We calculated the lattice parameter a, elastic constant C13, elastic constant C44 and density of 6 crystals of space group P-62m that contain lead using PET-OMat-S as implemented in UPET 0.3.1. The table below collects the values.

```
crystal   a (Å)  C13 (GPa)  C44 (GPa)  density (g/cm³)
Li6CoPb2  7.993        2.5          4              5.1
ThIrPb    7.703       92.9         58             14.6
ThNiPb    7.481       74.5         36             12.1
ThCoPb    7.458       85.4         52             12.4
Mg10InPb  5.552       25.2         11              3.3
LiMg10Pb  5.531       19.4         15              2.7
```

Crystals with a higher elastic constant C13 mostly had a higher elastic constant C44 as well. The tendency did not hold for Mg10InPb and LiMg10Pb. Although Mg10InPb had the higher elastic constant C13, 25.2 GPa against 19.4 GPa, its elastic constant C44 was lower (11 GPa against 15 GPa). Averaged over the 3 crystals that contain thorium, the elastic constant C13 came to 84.3 GPa. For the others it was 15.7 GPa.